### Results for crystals that contain mercury: elastic constant C33 and density of states near the Fermi level

The table lists the elastic constant C33 and density of states near the Fermi level of 12 crystals that contain mercury, calculated with PBEsol in VASP 6.6.1. The column of mean atomic mass follows from the chemical formula and was not calculated.

```
crystal,C33 (GPa),DOS within 0.2 eV of the Fermi level (states/eV per atom),mean atomic mass (u)
Hf2Hg (I4/mmm),142,0.792,185.9
YHg2 (P6/mmm),89,0.583,163.4
Hg2Ir (P4/mmm),244,0.480,197.8
GaHgO2 (P6_3/mmc),305,0.446,75.6
MgHgTe2 (P4/mmm),95,0.348,120.0
HgCdSe2 (P4/mmm),123,0.341,117.7
NaHg2 (P6/mmm),46,0.318,141.4
HgPd (P4/mmm),169,0.266,153.5
CdHgS2 (P4/mmm),124,0.265,94.3
MgHg2AsP (P3m1),85,0.254,106.3
AuHg (NiAs type),198,0.242,198.8
ZnHgTeS (R3m),97,0.062,106.4
```

Between elastic constant C33 and mean atomic mass, the values in the table reveal no clear connection. With 305 GPa, GaHgO2 has the highest elastic constant C33 of all, while the elastic constant C33 of NaHg2, 46 GPa, is the lowest in the table.